Point defects in crystals that contain titanium compared by density of states near the Fermi level, defect formation energy and outward shift of the neighbours

Below are 14 point defects in crystals that contain titanium with their density of states near the Fermi level, defect formation energy and outward shift of the neighbours, all calculated with PBEsol using Quantum ESPRESSO.

\begin{tabular}{lrrrrr}
\hline
crystal & crystal structure & defect & DOS within 0.4 eV of the Fermi level (states/eV per atom) & defect formation energy (eV) & mean outward shift of neighbours (Å) \\
\hline
TiMoN2 & P-3m1 & Ti-on-Mo antisite, cell of 36 atoms & 0.40 & -1.71 & -0.02 \\
TiSiGeC & P3m1 & C vacancy, cell of 35 atoms & 0.28 & 0.46 & 0.01 \\
TiNbCo4 & F-43m & Nb-on-Ti antisite, cell of 24 atoms & 1.44 & 0.47 & 0.01 \\
Ti2SnBrN3 & P4/mmm & N vacancy (5-fold site), cell of 27 atoms & 0.45 & 1.69 & -0.02 \\
Ti2CrN3 & P-3m1 & N vacancy (next to 3 Cr and 3 Ti), cell of 23 atoms & 0.53 & 1.94 & 0.04 \\
Ti6CN5 & P2/m & C-on-N antisite (site 3 of 3), cell of 24 atoms & 0.36 & 2.00 & -0.01 \\
TiTaWN3 & P3m1 & W-on-Ti antisite, cell of 24 atoms & 0.20 & 2.40 & -0.01 \\
TiAlNi2 & Heusler & Ti vacancy, cell of 31 atoms & 0.77 & 2.87 & 0.03 \\
Ti2O & CdI2 type & Ti vacancy, cell of 26 atoms & 0.58 & 2.93 & 0.07 \\
HfTi2CN2 & Cm & N vacancy (next to 3 Hf and 3 Ti), −1.5\% biaxial strain in the (11-20) plane, cell of 23 atoms & 0.33 & 3.08 & 0.05 \\
Zr2TiN3 & P-3m1 & Ti vacancy, cell of 23 atoms & 0.31 & 3.96 & 0.10 \\
Ti3CN2 & P-3m1 & Ti vacancy (site 1 of 3), cell of 47 atoms & 0.30 & 4.09 & 0.07 \\
Zr3Ti5N4 & Amm2 & N vacancy (next to 4 Ti and 2 Zr), cell of 23 atoms & 0.64 & 4.42 & 0.05 \\
Ti5C2N3 & C2/m & Ti vacancy (site 1 of 3), cell of 29 atoms & 0.25 & 5.41 & 0.07 \\
\hline
\end{tabular}

As a tendency, the outward shift of the neighbours is larger where the defect formation energy is higher. The N vacancy in Zr3Ti5N4 breaks this tendency: its defect formation energy is higher than that of the Ti vacancy in Ti2O (4.42 eV against 2.93 eV), yet its outward shift of the neighbours is smaller (0.05 Å against 0.07 Å). The Ti vacancy in Ti5C2N3 has the highest defect formation energy in the table, 5.41 eV. The Ti-on-Mo antisite in TiMoN2 has the lowest defect formation energy, -1.71 eV. The defects are neutral, and their energies are for atoms exchanged with the pure elements.